# Table of elastic constant C33, volume per atom and maximum zone-centre phonon frequency without LO shift for crystals that contain caesium

Here are 13 crystals that contain caesium with their elastic constant C33, volume per atom and maximum zone-centre phonon frequency without LO shift, calculated with MACE-MPA-0 using MACE 0.3.16.

| crystal | C33 (GPa) | volume per atom (Å³) | max. phonon at Γ, no LO shift (cm⁻¹) |
|---|---|---|---|
| CsAuC2N2 (R-3) | 22.4 | 29.2 | 2164.23 |
| Cs2Zn3SeN2 (P6/mmm) | 31.7 | 29.9 | 677.95 |
| Cs2TaNbO6 (P4/mmm) | 309.9 | 14.4 | 663.75 |
| Cs3PtF5 (P4/mbm) | 36.4 | 24.3 | 517.60 |
| CsAg3O2 (P-3m1) | 16.6 | 27.5 | 491.33 |
| Cs2SiPbO4 (P-3m1) | 116.5 | 17.7 | 442.01 |
| CsBiO2 (R-3m) | 96.9 | 20.6 | 337.15 |
| CsPt2S3 (R-3m) | 46.8 | 27.6 | 324.74 |
| CsLiI2 (P-3m1) | 32.3 | 41.5 | 214.37 |
| CsNaI2 (P-3m1) | 24.7 | 46.2 | 130.74 |
| Cs5Sr2As3 (I4/mmm) | 31.1 | 42.3 | 121.89 |
| CsKI2 (P-3m1) | 21.5 | 53.0 | 111.23 |
| CsRbICl (P4mm) | 6.3 | 49.5 | 93.99 |

On the whole, the volume per atom falls as the elastic constant C33 rises in this table. Compare CsLiI2 with CsAg3O2. The elastic constant C33 of CsLiI2 is higher (32.3 GPa against 16.6 GPa), and still its volume per atom of 41.5 Å³ is larger than that of CsAg3O2, which is 27.5 Å³. The series CsLiI2 32.3 GPa, CsNaI2 24.7 GPa, CsKI2 21.5 GPa replaces one element by the next one down its group, and each step lowers the elastic constant C33.